## Data on crystals of space group Fm-3m: band gaps

This table gives band gaps for 8 crystals of space group Fm-3m. They were computed in FLEUR at the PBE level. Structures used here come from an earlier relaxation with PBEsol. Unlike the other columns, the mean atomic mass follows directly from each formula.

| crystal | mean atomic mass (u) | band gap (eV) |
|---|---|---|
| BaSrTi2O6 | 41.7 | 1.875 |
| Ti2SnPbO6 | 51.8 | 1.256 |
| Li3Au | 54.4 | 0.000 |
| Cs2CuBiCl6 | 75.1 | 0.906 |
| Cs2AgBiCl6 | 79.5 | 1.705 |
| Nb3Fe | 83.6 | 0.000 |
| W3Mo | 161.9 | 0.000 |
| GaPt7 | 179.4 | 0.000 |

Across the table, the band gap tends to be smaller in crystals whose mean atomic mass is higher. Cs2AgBiCl6 and Li3Au go against this tendency. The mean atomic mass of Cs2AgBiCl6 is higher (79.5 u against 54.4 u), yet its band gap is larger: 1.705 eV against 0.000 eV.

PBE usually underestimates band gaps compared with measurement.